# Computed substitution energy and change in volume per atom in copper-doped crystals

I ran rVV10 calculations in the unnamed plane-wave code for 7 copper-doped crystals, and the table gives the resulting substitution energy and change in volume per atom.

| crystal | crystal structure | defect | substitution energy (eV) | change in volume (%) |
|---|---|---|---|---|
| MoSe2 | P6_3/mmc | Cu-doped, cell of 24 atoms | 3.95 | 0.9 |
| InSe | R3m | Cu-doped, cell of 28 atoms | 2.77 | -3.5 |
| SiSe2 | Ibam | Cu-doped, cell of 36 atoms | 2.45 | -1.5 |
| SnS2 | P6_3mc | Cu-doped, cell of 24 atoms | 2.33 | -3.0 |
| MnFeH4O4 | P2/m | Cu-doped, cell of 40 atoms | 1.47 | -0.9 |
| GeSe | Pnma | Cu-doped, cell of 32 atoms | 0.85 | -0.3 |
| SiTe2 | CdI2 type | Cu-doped, cell of 27 atoms | -0.09 | -1.8 |

I could not see any clear link between the change in volume per atom and the substitution energy in these results. I split the table into the 4 crystals that contain selenium and the remainder. The mean substitution energy was 2.50 eV for the first group and 1.24 eV for the second.

The defects were neutral, and their energies were for atoms exchanged with the pure elements.